**Sheets that contain sulfur: mean nearest-neighbour distance and minimum direct gap**

Below are calculated values of mean nearest-neighbour distance and minimum direct gap for 11 sheets that contain sulfur. The calculations used PBE in GPAW 26.7.0.

```
crystal	mean nearest-neighbour distance (Å)	minimum direct gap (eV)
GaInS3	2.3894	0.9
NbReWS6	2.4122	1.4
Ga6Te3SeS2	2.4815	1.4
Ga2Tl2TeS3	2.4926	0.4
Zr3SeS5	2.5769	1.1
La2Bi2Se3SO2	2.5855	0.7
Sn3Se4S2	2.6687	0.9
GeSn3TeSe2S	2.6700	1.0
Bi4Te3S3	2.8728	1.3
Sb6Te6Se2S	2.9331	0.9
Y2Te2S	2.9589	1.4
```

These data show no clear trend of mean nearest-neighbour distance with minimum direct gap. The largest mean nearest-neighbour distance here is 2.9589 Å, for Y2Te2S. The smallest is 2.3894 Å, for GaInS3.